# Calculated densities of states near the Fermi level of crystals of two elements

In this example, 9 crystals of two elements are compared. Their densities of states near the Fermi level were calculated with optB88-vdW, using VASP. The crystal structures used here had been relaxed beforehand with a different method, r2SCAN+D3(BJ). The mean atomic mass in the table is not a result of the calculations. It follows directly from the formula.

| crystal | structure | mean atomic mass (u) | DOS within 0.2 eV of the Fermi level (states/eV per atom) |
|---|---|---|---|
| ZrTe2 | R-3m | 115 | 0.3 |
| W2N3 | P6_3/mmc | 82 | 0.4 |
| NbTe2 | C2/m | 116 | 0.4 |
| TaSe2 | R-3m | 113 | 0.6 |
| NbTe2 | CdI2 type | 116 | 0.7 |
| RuBr3 | P6_3/mcm | 85 | 0.7 |
| BiI | rock salt | 168 | 0.8 |
| BiI | P6_3/mmc | 168 | 1.1 |
| BiI | zinc blende | 168 | 1.2 |

As a rule, crystals with a higher density of states near the Fermi level are seen to have a higher mean atomic mass as well, although there are exceptions. The trend does not hold everywhere. Compared with NbTe2 (C2/m), RuBr3 has a higher density of states near the Fermi level (0.7 states/eV per atom against 0.4 states/eV per atom), but its mean atomic mass is lower (85 u against 116 u). A mean density of states near the Fermi level of 1.0 states/eV per atom is found for the 3 crystals that contain iodine, and one of 0.5 states/eV per atom for all the others. Of all crystals in the table, BiI (zinc blende) has the highest density of states near the Fermi level, 1.2 states/eV per atom, while ZrTe2 has the lowest density of states near the Fermi level, 0.3 states/eV per atom.